# Band gap, elastic constant C11 and elastic constant C33 of crystals of space group P-3m1

Each row of the table is one of 9 crystals of space group P-3m1, and the columns give the band gap, elastic constant C11 and elastic constant C33. These values were obtained by calculation with rVV10 in the unnamed code.

| crystal | band gap (eV) | C11 (GPa) | C33 (GPa) |
|---|---|---|---|
| Ta3NbS8 | 0.00 | 152.74 | 52 |
| Sc4GeTe7 | 0.51 | 71.68 | 49 |
| Al2PN | 0.00 | 179.29 | 345 |
| GeBi2Sb2Te7 | 0.27 | 72.69 | 47 |
| In2Ge2Te5 | 0.00 | 67.05 | 42 |
| Nb3SnS8 | 0.00 | 127.47 | 46 |
| ZrPt3S8 | 0.58 | 135.11 | 36 |
| MgH2O2 | 4.17 | 160.57 | 70 |
| NiH2O2 | 1.18 | 167.09 | 65 |

The band gap and the elastic constant C11 do not follow each other in any clear way across these crystals.